Each of the 12 point defects in crystals that contain titanium below was calculated with r2SCAN in the unnamed code, and the table gives the resulting density of states near the Fermi level, defect formation energy and maximum shift of a host atom.

| crystal | crystal structure | defect | DOS within 0.4 eV of the Fermi level (states/eV per atom) | defect formation energy (eV) | max. shift of a host atom (Å) |
|---|---|---|---|---|---|
| TiNbCN | C2/m | Ti-on-Nb antisite, cell of 32 atoms | 0.34 | -1.147 | 0.04 |
| Ti | P6/mmm | H interstitial, cell of 37 atoms | 0.98 | -0.549 | 0.08 |
| TiNbSi4 | Amm2 | Si vacancy (site 2 of 4), cell of 29 atoms | 0.31 | -0.365 | 0.27 |
| Ti4Si5Ge3 | C2 | Ti-on-Ge antisite (site 3 of 3), cell of 36 atoms | 0.41 | 0.299 | 0.16 |
| ZrTiSi2 | Pmc2_1 | Ti-on-Zr antisite, cell of 32 atoms | 0.36 | 0.360 | 0.07 |
| ZrTi3Si8 | Amm2 | Si vacancy (next to 4 Si, 3 Ti and 1 Zr), cell of 35 atoms | 0.28 | 1.264 | 0.13 |
| TiPt | Pmma | Pt-on-Ti antisite, cell of 32 atoms | 0.82 | 2.281 | 0.13 |
| ZrTi4N5 | C2/m | Ti vacancy (site 1 of 2), cell of 29 atoms | 0.30 | 2.751 | 0.15 |
| Ti5Ni4P4 | I4/m | Ni-on-P antisite, cell of 26 atoms | 0.67 | 2.878 | 0.06 |
| TiB2 | P6/mmm | B vacancy, cell of 23 atoms | 0.25 | 3.680 | 0.03 |
| TiW2B6 | R-3m | W-on-Ti antisite, cell of 36 atoms | 0.37 | 3.685 | 0.02 |
| TiReSi | P-62m | Si vacancy (6-fold site), cell of 26 atoms | 0.52 | 4.675 | 0.17 |

The defect formation energies do not follow the maximum shifts of a host atom in any clear way in these data. No crystal here has a maximum shift of a host atom above that of the Si vacancy in TiNbSi4, which is 0.27 Å, and none has one below that of the W-on-Ti antisite in TiW2B6, which is 0.02 Å. Split by whether they contain silicon, the crystals give mean maximum shifts of a host atom of 0.16 Å (the 5 that do) and 0.07 Å (the rest). The energies listed are for neutral defects, where atoms are exchanged with the pure elements.